### Computed band gaps for crystals that contain tin

Listed below are the band gaps of 12 crystals that contain tin, as calculated with PBE0@PBE in GPAW 26.7.0. For the crystal structures, a prior relaxation with rev-vdW-DF2 was used. The column for mean atomic mass comes straight from the formula of each crystal, not from the calculations.

```
crystal,mean atomic mass (u),band gap (eV)
Ge3SnTe2Se2 (Pm),93.72,1.2
Sn5PbO6 (P4mm),74.73,1.3
Sn2SeS (Amm2),87.11,1.3
CdSn3O4 (P4mm),66.57,1.6
GeSnS2 (Pmn2_1),63.86,1.8
SnPbO2 (P4mm),89.48,1.9
GeSnS2 (Pmc2_1),63.86,1.9
PtSnS4 (C2/m),73.67,2.0
ZnSnO2 (P4/nmm),54.02,2.6
MgSn3O4 (I4mm),55.55,2.7
MgSnO2 (P4mm),43.75,3.2
HfSnO3 (R-3),69.04,3.8
```

- Of all entries, HfSnO3 has the largest band gap (3.8 eV) and Ge3SnTe2Se2 the smallest (1.2 eV).
- As a tendency, mean atomic mass drops as band gap grows. Entries with a larger band gap generally show a lower mean atomic mass.
- Not every pair follows this. PtSnS4 has a larger band gap than GeSnS2 (Pmn2_1), 2.0 eV against 1.8 eV, yet its mean atomic mass is higher: 73.67 u against 63.86 u.
- Averaged over the 7 crystals that contain oxygen, the band gap is 2.4 eV, against 1.6 eV for the rest.